**Effective hole mass and mean nearest-neighbour distance of crystals of three elements**

This page collects calculated effective hole mass and mean nearest-neighbour distance for 10 crystals of three elements. The calculations used r2SCAN in the unnamed code.

| crystal | hole mass (mₑ) | mean nearest-neighbour distance (Å) |
|---|---|---|
| Ca3SiTe (P-6m2) | 0.156 | 3.11 |
| Na4HgSb2 (R-3m) | 0.570 | 2.97 |
| CdPb5S6 (C2/m) | 0.487 | 2.84 |
| CuAsS2 (Pnma) | 0.963 | 2.23 |
| Sc4AlN5 (Immm) | 0.383 | 2.18 |
| ScIn5N6 (P31m) | 0.424 | 2.14 |
| Sn2Sb2O7 (Fd-3m) | 2.571 | 2.12 |
| AlGa2N3 (C2/m) | 0.661 | 2.06 |
| LaAlO3 (R-3c) | 1.636 | 2.03 |
| NbBiO4 (Pnna) | 2.540 | 1.95 |

Where the mean nearest-neighbour distance is larger, the effective hole mass is usually smaller. Na4HgSb2 and Sc4AlN5 go against this tendency. Na4HgSb2 has the larger mean nearest-neighbour distance (2.97 Å against 2.18 Å), but its effective hole mass is larger (0.570 mₑ against 0.383 mₑ). AlGa2N3 and LaAlO3 have nearly the same mean nearest-neighbour distance, 2.06 Å and 2.03 Å. Their effective hole mass differs clearly: 0.661 mₑ against 1.636 mₑ.